## Films with (11-20) faces: work function and density of states near the Fermi level

Listed here are 11 films with (11-20) faces, each with its work function and density of states near the Fermi level as calculated in SIESTA at the RPBE level. These calculations start from structures that had already been relaxed with PBE.

| crystal | crystal structure | film | work function (eV) | DOS within 0.2 eV of the Fermi level (states/eV per atom) |
|---|---|---|---|---|
| MoP(11-20) | WC type | 14.6 Å | 4.2 | 0.712 |
| NiPtSi(11-20) | P3m1 | 5.8 Å | 4.6 | 0.653 |
| CoAg(11-20) | WC type | 4.1 Å | 3.9 | 0.990 |
| TiNiSi4(11-20) | R-3m | 7.3 Å | 4.3 | 0.475 |
| Ni2SeS(11-20) | P-6m2 | 3.6 Å | 4.6 | 1.032 |
| Co2Pd(11-20) | CdI2 type | 6.6 Å | 4.0 | 1.051 |
| InPb(11-20) | R-3m | 10.5 Å | 3.5 | 0.498 |
| Pt(11-20) | hcp | 5.5 Å | 5.3 | 1.864 |
| TiNb3N4(11-20) | P-6m2 | 5.9 Å | 3.4 | 0.606 |
| CoPdO2(11-20) | R-3m | 8.6 Å | 4.3 | 0.542 |
| TiMoC(11-20) | P3m1 | 7.5 Å | 2.9 | 0.775 |

In this table the work function and the density of states near the Fermi level show no clear relation to each other.